# Worked example: distance to the site's neighbours, change in volume per atom and substitution energy of phosphorus-doped crystals that contain tellurium

The values in the table are not measured but calculated: distance to the site's neighbours, change in volume per atom and substitution energy for 9 phosphorus-doped crystals that contain tellurium, obtained with SevenNet-0 in SevenNet 0.13.0.

\begin{tabular}{lrrrrr}
\hline
crystal & crystal structure & defect & mean distance to neighbours (Å) & change in volume (\%) & substitution energy (eV) \\
\hline
ZnHgTeSe & R3m & P-doped, cell of 28 atoms & 2.4433 & -2.182 & 0.535 \\
Cd3TeSeS & P3m1 & P-doped, cell of 24 atoms & 2.5043 & -1.991 & 1.031 \\
Rb2Te & antifluorite & P-doped, cell of 24 atoms & 3.6021 & -1.784 & 2.897 \\
In2SnTe & I-42d & P-doped, cell of 32 atoms & 2.6542 & -1.238 & -0.199 \\
Mo3Te4 & R-3 & P-doped, cell of 28 atoms & 2.4446 & -1.113 & 0.241 \\
AgBiTe2 & R-3m & P-doped, cell of 28 atoms & 2.7341 & -1.022 & 0.764 \\
PdTe2 & CdI2 type & P-doped, cell of 27 atoms & 2.4092 & -0.322 & 0.448 \\
Mg4Te3Se & P-4m2 & P-doped, cell of 32 atoms & 2.5020 & -0.040 & 1.774 \\
Tl5Te3 & I4/mcm & P-doped, cell of 32 atoms & 3.5182 & 1.775 & 1.543 \\
\hline
\end{tabular}

The change in volume per atom ranges from −2.182 % for P-doped ZnHgTeSe up to 1.775 % for P-doped Tl5Te3. Comparing the substitution energy and the change in volume per atom column, we find no clear trend between them.